Effective electron mass and effective hole mass calculated for crystals of three elements

The table contains 11 crystals of three elements together with their effective electron mass and effective hole mass, which were calculated with PBE in PySCF 2.15.1. Before these calculations, all structures had been relaxed with r2SCAN.

| crystal | electron mass (mₑ) | hole mass (mₑ) |
|---|---|---|
| CsLi3S2 (P-3m1) | 0.420 | 2.54 |
| Au3AsS3 (R3m) | 0.240 | 1.35 |
| HfSi7C8 (Pm) | 0.423 | 1.27 |
| Si7SnC8 (Pm) | 0.341 | 0.68 |
| Al3As2P (P3m1) | 0.349 | 0.28 |
| AlGa2P3 (P3m1) | 0.385 | 0.26 |
| CsPbBr3 (cubic perovskite) | 0.222 | 0.17 |
| Pb3SeS2 (I4/mmm) | 0.139 | 0.13 |
| AlGa2As3 (P3m1) | 0.051 | 0.12 |
| CsSnBr3 (cubic perovskite) | 0.128 | 0.06 |
| AlGa2Sb3 (P3m1) | 0.023 | 0.06 |

Crystals with a larger effective hole mass tended to have a larger effective electron mass as well. Au3AsS3 and AlGa2P3 went against this. With 1.35 mₑ, Au3AsS3 had a larger effective hole mass than AlGa2P3, which had 0.26 mₑ. Even so, the effective electron mass of Au3AsS3, 0.240 mₑ, was smaller than that of AlGa2P3, 0.385 mₑ.